For 7 films that contain gallium, we calculated the work function, band gap and mean nearest-neighbour distance with PBE, using VASP. The results are collected in the table.

```
crystal          crystal structure                     film  work function (eV)  band gap (eV)  mean nearest-neighbour distance (Å)
Sc4GaIn(11-20)               P-6m2                    5.0 Å                 3.5            0.0                                 2.92
CaGa2Sb2(11-20)               R-3m                    6.5 Å                 4.0            0.0                                 2.70
HfVGa(001)                       –   7 Å, Ga at the surface                 3.5            0.0                                 2.66
Al3GaPt4(001)                    –  10 Å, Ga at the surface                 4.6            0.0                                 2.56
Ga3BiAs2(100)                I-4m2                    6.3 Å                 4.4            0.0                                 2.54
Ga4Ni3(001)                   C2/m                    9.3 Å                 4.4            0.0                                 2.41
GaRu2P(100)                   P2_1                    9.5 Å                 4.5            0.0                                 2.34
```

If you compare the mean nearest-neighbour distance and the work function column, you will see that a larger mean nearest-neighbour distance mostly goes with a smaller work function. Al3GaPt4(001) and Ga4Ni3(001) go against this tendency. The mean nearest-neighbour distance is 2.56 Å for Al3GaPt4(001) and 2.41 Å for Ga4Ni3(001), so it is larger for Al3GaPt4(001), but the work function of Al3GaPt4(001) is larger: 4.6 eV compared with 4.4 eV.